The following table covers 6 crystals of space group P4/mmm that contain fluorine. The lattice parameter a, effective electron mass, band gap and density given there were calculated in VASP 6.6.1 with rev-vdW-DF2.

```
crystal    a (Å)  electron mass (mₑ)  band gap (eV)  density (g/cm³)
K2CdI2F2   4.683                 0.4           2.35              3.8
K2CdBr2F2  4.566                 0.4           2.78              3.4
Li2MgCdF6  4.185                 0.6           2.31              3.0
Li2MgZnF6  3.942                 0.6           3.47              2.9
K2CdCl2F2  4.490                 0.5           3.25              2.8
MgSiF6     3.697                 0.7           1.26              2.6
```

There is a general tendency for the lattice parameter a to be smaller where the effective electron mass is larger. The mean effective electron mass is 0.4 mₑ for the 3 crystals that contain potassium, against 0.6 mₑ for the rest.